Below are net spin moment per atom and density of states near the Fermi level of 10 crystals that contain vanadium. All values come from PBE calculations in GPAW 26.7.0. The underlying structures come from a prior relaxation with PBEsol.

```
crystal	net moment per atom (μB)	DOS within 0.2 eV of the Fermi level (states/eV per atom)
V2Sb2P3Cl3 (Pmm2)	0.4	0.6
ScVCu2 (P4/mmm)	0.4	1.0
V2AgSb3 (P-4m2)	0.3	0.5
VNiSiGe (Pmn2_1)	0.2	0.5
VGaGeC (P3m1)	0.2	0.6
TiVFe2 (P4/mmm)	0.2	0.9
HfVO4 (Cmmm)	0.2	0.5
VCo2N3 (P-3m1)	0.2	0.7
VFeN2 (P-4m2)	0.1	0.8
NbVSe4 (Cmmm)	0.1	0.7
```

Across these crystals, the density of states near the Fermi level gives no clear indication of the net spin moment per atom.

These results say nothing about whether each crystal can be made, and some of them exist only as calculated structures.